**Crystals of space group R32 that contain oxygen: band gaps**

The table lists the band gaps of 10 crystals of space group R32 that contain oxygen, calculated with r2SCAN in VASP. The crystal structures had been relaxed beforehand with PBE. The mean atomic mass column follows directly from each formula and was not calculated.

| crystal | mean atomic mass (u) | band gap (eV) |
|---|---|---|
| BaAl2PbO6 | 49.45 | 0.0 |
| ZrTi2PbO6 | 49.02 | 0.0 |
| YAl2BiO6 | 44.78 | 3.0 |
| LaSc2SbO6 | 44.66 | 1.4 |
| LuYAl2O6 | 41.38 | 5.9 |
| CaSc2HfO6 | 40.45 | 3.5 |
| LuAl2FeO6 | 38.08 | 1.2 |
| MgHfAl2O6 | 35.28 | 4.4 |
| CaZrAl2O6 | 28.13 | 4.2 |
| Al3GaO6 | 24.67 | 5.3 |

On the whole, the mean atomic mass falls as the band gap rises. Compare LuYAl2O6 with CaZrAl2O6: the band gap is 5.9 eV against 4.2 eV, so larger for LuYAl2O6, while the mean atomic mass of LuYAl2O6 is higher, 41.38 u against 28.13 u.